**Band gap and volume per atom across crystals of space group I-4**

Below you'll find 8 crystals of space group I-4 with their band gap and volume per atom. These are calculated values. The method was r2SCAN, run in VASP. The mean atomic mass was not calculated. It is read off from the formula of each crystal.

```
crystal    band gap (eV)  mean atomic mass (u)  volume per atom (Å³)
ZnAg2SnS4          0.955                 66.01                22.934
Mg2SiGeP4          1.732                 34.15                21.372
Ni3P               0.000                 51.76                10.631
GaInAu2S4          0.000                 88.34                22.590
In4Sb2AsP          0.201                101.09                30.886
TiSnSe4            0.822                 80.41                30.388
Al5AsP4            1.882                 33.37                20.930
Zn2GaAgS4          1.742                 54.57                20.474
```

Crystals with a larger volume per atom mostly have a higher mean atomic mass as well. It is a tendency, not a strict rule. Mg2SiGeP4 and Zn2GaAgS4 go against this. Mg2SiGeP4 has the larger volume per atom, 21.372 Å³ against 20.474 Å³. Yet its mean atomic mass is lower, 34.15 u against 54.57 u. The volume per atom ranges from 10.631 Å³ for Ni3P to 30.886 Å³ for In4Sb2AsP.